Using RPBE in PySCF, we calculated the densities of states near the Fermi level of 9 crystals that contain tantalum, and the results are collected in the table below. Each structure had first been relaxed with PBEsol, a separate method from that used for the calculations themselves. The figure for mean atomic mass is no product of the calculations: the formula fixes it.

```
crystal  structure  DOS within 0.2 eV of the Fermi level (states/eV per atom)  mean atomic mass (u)
TaC         P6_3mc                                                        0.4                    96
TaW2Mo        P2/m                                                        0.4                   161
TaWMo2        Cmm2                                                        0.4                   139
TaMo2         Fmmm                                                        0.5                   124
TaTeO       Pmn2_1                                                        0.6                   108
TaW3      P4_2/mmc                                                        0.6                   183
K2TaCl6      Fm-3m                                                        0.8                    52
Hf3Ta2        P3m1                                                        1.3                   179
TaNb     CsCl type                                                        1.4                   137
```

Knowing the density of states near the Fermi level of a crystal in this table tells one little about its mean atomic mass. Among the 3 crystals that contain molybdenum, the mean density of states near the Fermi level comes to 0.4 states/eV per atom, whereas the other crystals average 0.8 states/eV per atom.